## Results for antimony-doped crystals, gap between filled and empty levels and maximum atomic spin moment

The table lists gap between filled and empty levels and maximum atomic spin moment for 11 antimony-doped crystals, all calculated with PBE in Quantum ESPRESSO 7.5.

```
crystal	crystal structure	defect	gap between filled and empty levels (eV)	max. spin moment of an atom (μB)
MgAlGaO4	Imma	Sb-doped, cell of 28 atoms	0.000	0.100
ZrTi2Pb3O9	Cmm2	Sb-doped, cell of 30 atoms	0.091	0.103
InCo3SnS2	R-3m	Sb-doped, cell of 28 atoms	0.000	0.109
HfSiO4	I4_1/amd	Sb-doped, cell of 48 atoms	0.448	0.124
HfGeO4	I4_1/a	Sb-doped, cell of 24 atoms	0.000	0.131
ZrO2	P4_2/nmc	Sb-doped, cell of 24 atoms	0.238	0.141
CaSnB2O6	R-3	Sb-doped, cell of 40 atoms	0.177	0.166
Si3Ge3N8	P31c	Sb-doped, cell of 28 atoms	0.136	0.176
La2PbS4	I-42d	Sb-doped, cell of 28 atoms	0.185	0.203
Mn2CrO6	–	Sb-doped, sheet, cell of 36 atoms	0.000	2.556
Mg3MnTe4	P-4m2	Sb-doped, cell of 32 atoms	0.000	4.214
```

Knowing the maximum atomic spin moment of a crystal here says little about its gap between filled and empty levels.